**Calculated distance to the site's neighbours and change in volume per atom of point defects in crystals that contain aluminium**

Listed below are 11 point defects in crystals that contain aluminium together with their distance to the site's neighbours and change in volume per atom. Each value comes from a calculation with optB88-vdW in CP2K.

```
crystal     crystal structure                                           defect  mean distance to neighbours (Å)  change in volume (%)
Nb6AlIn                  Pm-3                                         16.7% Ta                           3.0593                −0.148
Nb2Al3Cu             P6_3/mmc                                           25% Pd                           2.5311                 0.813
Nb2AlMo2C3           P6_3/mmc                                            25% W                           2.0972                −0.117
Nb2AlCu                  Pmmm    25% Zn, +1% biaxial strain in the (001) plane                           2.8395                 0.644
TiAlRu2                P4/mmm                                           25% Ag                           2.7211                 4.104
AlRu                CsCl type                       Au-doped, cell of 32 atoms                           2.6471                 1.273
AlGa2As3                 P3m1                       Zn-doped, cell of 36 atoms                           2.4877                −0.033
Al3Ga3PN5                P3m1                       Pb-doped, cell of 36 atoms                           2.4847                 4.134
ScAlN2                   R-3m                                         7.14% Si                           2.4496                 7.137
VAlFe2                   Immm  6.25% Zn, +2% biaxial strain in the (110) plane                           2.5433                 0.682
AlPt3              Cu3Au type                       Cd-doped, cell of 32 atoms                           2.8525                 1.281
```

The distance to the site's neighbours ranges from 2.0972 Å for Nb2AlMo2C3 with 25% W to 3.0593 Å for Nb6AlIn with 16.7% Ta. Knowing the change in volume per atom of a crystal in this table says little about its distance to the site's neighbours.